**Minimum direct gaps for a set of crystals that contain hafnium**

For 9 crystals that contain hafnium, the table gives minimum direct gaps. The values come from rVV10 calculations that I run in Quantum ESPRESSO 7.5. The structures come from an earlier relaxation with PBE+D3(BJ), not with the method used here. The mean atomic mass is taken from the formula, not from the calculations.

| crystal | structure | minimum direct gap (eV) | mean atomic mass (u) |
|---|---|---|---|
| HfTiAs2Br2 | Pm | 1.0 | 89 |
| HfTiS4 | P3m1 | 0.5 | 59 |
| HfSnS4 | P3m1 | 1.5 | 71 |
| HfSeS | P2/m | 0.7 | 97 |
| HfSeS | P3m1 | 1.6 | 97 |
| ZrHfO4 | C2/m | 4.2 | 56 |
| HfPtS4 | P2/m | 0.9 | 84 |
| HfSnO4 | P-3m1 | 2.2 | 60 |
| HfSe2 | CdI2 type | 1.4 | 112 |

Here the minimum direct gap and the mean atomic mass seem unrelated, at least in any way the table makes clear.